**Band gaps of crystals that contain magnesium**

For 10 crystals that contain magnesium, the band gaps were calculated with MS2. The calculations were run in VASP, and the results are collected in the table. Prior to these calculations, the structures were relaxed with r2SCAN. The mean atomic mass column is obtained from the formula alone, not from the calculations.

```
crystal         structure  band gap (eV)  mean atomic mass (u)
MgCd6Te6Se             Cm          1.090                 110.2
MgSb2O6          P4_2/mnm          1.801                  40.4
Mg2Hg2GePb3As8         C2          0.000                 109.0
MgZnTe2               R3m          1.668                  86.2
Mg3Al            P6_3/mmc          0.000                  25.0
MgZnS2                 Cm          3.332                  38.5
MgCdSeS              P3m1          1.836                  61.9
MgO              wurtzite          3.798                  20.2
LaMgAlO4             Aem2          2.868                  36.3
Mg4SiGeO8            P3m1          4.421                  23.3
```

Crystals with a higher mean atomic mass tend to have a smaller band gap. An exception is found for MgCdSeS and Mg3Al: the mean atomic mass of MgCdSeS is higher (61.9 u against 25.0 u), yet its band gap is larger (1.836 eV against 0.000 eV).